Elemental crystals: minimum direct gap, shear modulus and volume per atom

The data set covers 13 elemental crystals. Their minimum direct gap, shear modulus and volume per atom are computed values, from PBEsol calculations run in VASP.

| crystal | minimum direct gap (eV) | shear modulus (GPa) | volume per atom (Å³) |
|---|---|---|---|
| C (diamond) | 5.562 | 526.01 | 5.624 |
| C (P4_32_12) | 5.455 | 500.56 | 5.555 |
| C (R-3) | 4.711 | 499.04 | 5.551 |
| C (I4/mmm) | 4.516 | 423.60 | 5.942 |
| Si (diamond) | 2.516 | 61.61 | 20.076 |
| S (P3_121) | 2.284 | 6.80 | 24.916 |
| S (P3_221) | 2.284 | 6.80 | 24.912 |
| C (Ia-3) | 2.283 | 533.05 | 5.515 |
| B (R-3m) | 1.670 | 204.10 | 7.159 |
| Ge (P4_2/mnm) | 0.857 | 34.48 | 25.917 |
| Si (Cmcm) | 0.479 | 46.47 | 21.586 |
| Se (P3_221) | 0.408 | 19.63 | 24.043 |
| Se (P3_121) | 0.403 | 19.63 | 24.026 |

The 5 crystals that contain carbon have a mean shear modulus of 496.45 GPa. For the remaining entries the mean is 49.94 GPa. There is a broad tendency for a higher shear modulus to go with a smaller volume per atom. One counter-example is C (diamond), whose shear modulus of 526.01 GPa is higher than the 499.04 GPa of C (R-3). Even so, its volume per atom is larger, at 5.624 Å³ compared with 5.551 Å³. The same holds for Ge compared with S (P3_221): although the shear modulus of Ge (34.48 GPa) is higher than that of S (P3_221) (6.80 GPa), the volume per atom of Ge is larger, at 25.917 Å³ against 24.912 Å³.